Below you'll find energy above the bulk and band gap for 8 sheets that contain lead. These are calculated values. I used Quantum ESPRESSO with rev-vdW-DF2.

\begin{tabular}{lrrr}
\hline
crystal & form & energy above the bulk (J/m²) & band gap (eV) \\
\hline
SnPbCl2O2 & single layer & 0.159 & 2.10 \\
CdPbBr4 & 2 layers & 0.187 & 2.69 \\
MgPb3O4 & single layer & 0.233 & 2.56 \\
PbO & 5 layers & 0.300 & 1.51 \\
CdPbO2 & single layer & 0.323 & 1.36 \\
Pb4TeSe2S & single layer & 0.419 & 1.20 \\
CuPbO2 & 4 layers & 0.713 & 0.00 \\
SnPbNF & 3 layers & 0.727 & 0.00 \\
\hline
\end{tabular}

The energy above the bulk ranges from 0.159 J/m² for SnPbCl2O2 to 0.727 J/m² for SnPbNF. If you sort by energy above the bulk, the band gap mostly drops as you go. A higher energy above the bulk tends to mean a smaller band gap. It doesn't hold for every pair. CdPbBr4 has an energy above the bulk of 0.187 J/m² and SnPbCl2O2 one of 0.159 J/m². Still, the band gap of CdPbBr4 (2.69 eV) is larger than that of SnPbCl2O2 (2.10 eV).